## Band gaps across crystals that contain indium

Here are calculated band gaps for 10 crystals that contain indium. The calculations were done with PBE in Quantum ESPRESSO 7.5. I used structures that had already been relaxed with PBEsol. The mean atomic mass needs no calculation and follows directly from each formula.

| crystal | structure | mean atomic mass (u) | band gap (eV) |
|---|---|---|---|
| ZrIn | Pnma | 103.0 | 0.000 |
| In3Ni2 | P-3m1 | 92.4 | 0.000 |
| InCuSe2 | I-42d | 84.1 | 0.000 |
| InCuAu2 | P3m1 | 143.1 | 0.000 |
| AlIn3As4 | Pm | 83.9 | 0.157 |
| AlInAs2 | I-42d | 72.9 | 0.788 |
| In3IBr2 | P-6m2 | 105.2 | 0.832 |
| Al4In3As4P3 | R3m | 60.4 | 0.850 |
| YInN2 | Pm | 57.9 | 1.029 |
| YInN2 | R-3m | 57.9 | 1.716 |

Where the band gap is larger, the mean atomic mass is usually lower. In3IBr2 does not fit the trend. Compared with InCuSe2, its band gap is larger (0.832 eV against 0.000 eV), while its mean atomic mass is higher (105.2 u against 84.1 u).